The band gaps of crystals of three elements

Calculations with PBEsol in GPAW yield the band gaps for 14 crystals of three elements. These values make up the table. A separate relaxation with HSE06 supplied the crystal structures. Unlike the other columns, the mean atomic mass requires no calculation beyond the formula.

| crystal | structure | mean atomic mass (u) | band gap (eV) |
|---|---|---|---|
| MgGeSb2 | I-42d | 85 | 0.25 |
| GaInS2 | R3m | 62 | 0.56 |
| Al2Ga3As5 | Imm2 | 64 | 0.97 |
| SiPbO4 | F-43m | 50 | 1.02 |
| AlAgSe2 | I-42d | 73 | 1.12 |
| In2SeS4 | I4/m | 62 | 1.60 |
| NbAlO4 | P2_12_12 | 31 | 2.12 |
| GaAsO3 | R3m | 39 | 2.33 |
| ScVO4 | I4_1/a | 27 | 2.42 |
| Be8S7O | Imm2 | 20 | 2.86 |
| YTaO4 | C2/c | 56 | 3.93 |
| TiSiO4 | F-43m | 23 | 4.01 |
| SiGeO4 | F-43m | 27 | 4.45 |
| BaMgF4 | Cmc2_1 | 40 | 6.75 |

The band gap is largest for BaMgF4 (6.75 eV). It is smallest for MgGeSb2 (0.25 eV). On the whole, the crystals with the higher mean atomic mass are those with the smaller band gap. The tendency does not hold for YTaO4 and NbAlO4. Although the mean atomic mass is higher for YTaO4, at 56 u compared with 31 u, its band gap of 3.93 eV is larger than the 2.12 eV of NbAlO4.